Calculated outward shift of the neighbours, defect formation energy and maximum shift of a host atom of point defects in crystals that contain hafnium

We start with a table of 12 point defects in crystals that contain hafnium. Its columns show the outward shift of the neighbours, defect formation energy and maximum shift of a host atom, each calculated with MACE 0.3.16 at the MACE-MPA-0+D3(BJ) level.

```
crystal      crystal structure                                             defect  mean outward shift of neighbours (Å)  defect formation energy (eV)  max. shift of a host atom (Å)
ZrHfS4                   P-3m1         S vacancy (next to 3 Hf), cell of 23 atoms                                  0.12                         3.718                          0.129
HfSnO4                    Cmmm                Hf-on-Sn antisite, cell of 24 atoms                                  0.00                        -5.405                          0.009
Hf5Se9S                   P3m1         Se vacancy (site 5 of 9), cell of 44 atoms                                  0.27                         3.105                          0.275
ZrHf2N4                   Cmcm                Hf-on-Zr antisite, cell of 42 atoms                                 -0.02                        -0.273                          0.041
ZrHf2S6                   C2/m                       Hf vacancy, cell of 26 atoms                                 -0.04                         7.093                          0.902
ZrHfTi2Se8                  Pm  Hf-on-Ti antisite (site 2 of 2), cell of 24 atoms                                  0.07                        -0.808                          0.085
ZrHfSiGeO8                 I-4                       Hf vacancy, cell of 47 atoms                                  0.14                        17.178                          0.237
Y2Hf2O7                   C2/m          O vacancy (2-fold site), cell of 32 atoms                                  0.06                         6.119                          0.093
HfSeS                     P3m1         Hf vacancy (next to 6 S), cell of 35 atoms                                  0.28                         7.415                          1.111
Zr3HfSe7S                 P3m1  Hf-on-Zr antisite (site 1 of 3), cell of 36 atoms                                 -0.03                        -0.129                          0.033
ZrHf3Te3Se5                 Pm  Zr-on-Hf antisite (site 3 of 3), cell of 24 atoms                                  0.02                        -0.077                          0.032
HfNCl                     Pmmn                        N vacancy, cell of 23 atoms                                  0.11                         3.427                          0.167
```

Of the crystals in the table, the Hf vacancy in ZrHfSiGeO8 has the highest defect formation energy, at 17.178 eV, and the Hf-on-Sn antisite in HfSnO4 has the lowest, at -5.405 eV. There is a tendency here: the larger the maximum shift of a host atom, the higher the defect formation energy. It does not hold for every pair. Not every pair follows this. The defect formation energy of the Se vacancy in Hf5Se9S (3.105 eV) is lower than that of the O vacancy in Y2Hf2O7 (6.119 eV), even though the Se vacancy in Hf5Se9S has a larger maximum shift of a host atom, 0.275 Å against 0.093 Å. All defects here are neutral. Their energies refer to atoms exchanged with the pure elements.